## Defect formation energy and maximum shift of a host atom of lithium interstitials in crystals that contain tin

The table below has 6 lithium interstitials in crystals that contain tin in it. The columns are defect formation energy and maximum shift of a host atom. None of it is measured. It all comes from PBE runs in the unnamed plane-wave code.

| crystal | crystal structure | defect | defect formation energy (eV) | max. shift of a host atom (Å) |
|---|---|---|---|---|
| Si2GeSn | P-4m2 | Li interstitial, cell of 33 atoms | 0.09 | 0.046 |
| Si3Sn | P-4m2 | Li interstitial, cell of 33 atoms | 0.07 | 0.048 |
| SiGe6Sn5 | P31m | Li interstitial, cell of 37 atoms | -0.26 | 0.068 |
| SiGeSn2O8 | Cmm2 | Li interstitial, cell of 25 atoms | -0.55 | 0.137 |
| GeSnO4 | P2_1/c | Li interstitial, cell of 37 atoms | -1.19 | 0.148 |
| KSn2Cl5 | I4/mcm | Li interstitial, cell of 33 atoms | -0.76 | 0.815 |

The maximum shift of a host atom and the defect formation energy mostly pull in opposite directions. The crystals with the larger maximum shift of a host atom tend to have the lower defect formation energy. But look at the Li interstitial in KSn2Cl5 and the Li interstitial in GeSnO4. The Li interstitial in KSn2Cl5 has the larger maximum shift of a host atom, 0.815 Å against 0.148 Å. Yet its defect formation energy is higher: -0.76 eV against -1.19 eV.

These are neutral defects. Any atom added or removed comes from or goes to the pure element.